**Computed minimum direct gaps of crystals that contain aluminium**

Calculations with TASK, run in GPAW 26.7.0, gave the minimum direct gaps of 10 crystals that contain aluminium, which are listed in the table. Before these calculations, the structures were relaxed with PBE. The mean atomic mass was taken from the chemical formula and was not calculated.

| crystal | structure | minimum direct gap (eV) | mean atomic mass (u) |
|---|---|---|---|
| Al3Sb2As | P3m1 | 1.37 | 67 |
| AlTlO2 | Fd-3m | 3.62 | 66 |
| AlN | zinc blende | 5.58 | 20 |
| Al2S3 | R-3c | 3.98 | 30 |
| AlGaSbAs | R3m | 1.58 | 73 |
| NaAlO2 | Fd-3m | 4.53 | 20 |
| AlGa2As3 | P3m1 | 1.54 | 65 |
| AlGaIn2N4 | Pm | 1.72 | 48 |
| Al4Te2SeS | Pm | 2.47 | 59 |
| GaAl3As4 | Pm | 2.11 | 56 |

AlN gave the largest minimum direct gap of all the crystals listed (5.58 eV), and Al3Sb2As gave the smallest minimum direct gap (1.37 eV). Across the table, the minimum direct gap was generally smaller for crystals whose mean atomic mass was higher. The tendency did not hold for AlTlO2 and AlGaIn2N4. Although the mean atomic mass of AlTlO2 was higher (66 u, compared with 48 u), its minimum direct gap came out larger (3.62 eV, compared with 1.72 eV).